Consider 9 point defects in crystals that contain silicon. For each of them, distance to the site's neighbours and density of states near the Fermi level were calculated with r2SCAN, using VASP, and the results are collected in the table.

```
crystal   crystal structure                      defect  mean distance to neighbours (Å)  DOS within 0.4 eV of the Fermi level (states/eV per atom)
NiSi                  P2_13                      25% Sn                             2.57                                                        0.4
MoSi2C3                P3m1                    6.25% In                             2.12                                                        0.3
NiSi2              fluorite  Al-doped, cell of 24 atoms                             2.37                                                        0.2
Si4GeSn3              P-43m                    6.25% Ga                             2.57                                                        0.2
Pd2Si          antifluorite  Bi-doped, cell of 24 atoms                             2.71                                                        0.5
SiC                      Pm   B-doped, cell of 24 atoms                             1.94                                                        0.0
TiSi                   Cmmm  Sc-doped, cell of 32 atoms                             2.82                                                        0.6
WSiGe                  C2/m  Al-doped, cell of 36 atoms                             2.68                                                        0.2
Ti4Si7Ge                 C2                      25% Hf                             2.74                                                        0.3
```

If the rows are compared pairwise, the one with the higher density of states near the Fermi level usually also has the larger distance to the site's neighbours. Compare MoSi2C3 with 6.25% In with Si4GeSn3 with 6.25% Ga. With 0.3 states/eV per atom against 0.2 states/eV per atom, MoSi2C3 with 6.25% In has the higher density of states near the Fermi level, and still its distance to the site's neighbours is smaller: 2.12 Å against 2.57 Å. Reading down the column, Sc-doped TiSi has the largest distance to the site's neighbours, 2.82 Å, and B-doped SiC the smallest, 1.94 Å.